## Calculated outward shift of the neighbours, defect formation energy and maximum shift of a host atom of strontium vacancies

The table lists the outward shift of the neighbours, defect formation energy and maximum shift of a host atom of 8 strontium vacancies. The values were calculated with PBE in GPAW 26.7.0.

```
crystal,crystal structure,defect,mean outward shift of neighbours (Å),defect formation energy (eV),max. shift of a host atom (Å)
SrGa2H2,P-3m1,"Sr vacancy, cell of 29 atoms",0.06,3.29,0.103
SrI2,Pnma,"Sr vacancy, cell of 23 atoms",0.04,6.89,0.185
SrS,rock salt,"Sr vacancy, cell of 31 atoms",0.11,2.94,0.112
BaSrF4,Pmn2_1,"Sr vacancy, cell of 23 atoms",0.24,12.64,0.498
Sr2ZrSnO6,I4/m,"Sr vacancy, cell of 29 atoms",0.13,8.69,0.269
SrGe2,CdI2 type,"Sr vacancy, cell of 26 atoms",-0.02,2.51,0.061
SrCaBr4,R-3m,"Sr vacancy, cell of 23 atoms",0.11,7.96,0.130
SrLi4,P6_3/mmc,"Sr vacancy, cell of 29 atoms",0.00,1.40,0.076
```

The maximum shift of a host atom and the defect formation energy tend to rise together. A larger maximum shift of a host atom usually goes with a higher defect formation energy. The Sr vacancy in SrI2 goes against this tendency when set beside the Sr vacancy in SrCaBr4. Its maximum shift of a host atom is larger (0.185 Å against 0.130 Å). Its defect formation energy is lower (6.89 eV against 7.96 eV). Of the crystals in the table, the Sr vacancy in BaSrF4 has the largest maximum shift of a host atom, at 0.498 Å. The Sr vacancy in SrGe2 has the smallest, at 0.061 Å. The defects are neutral. Their energies are for atoms exchanged with the pure elements.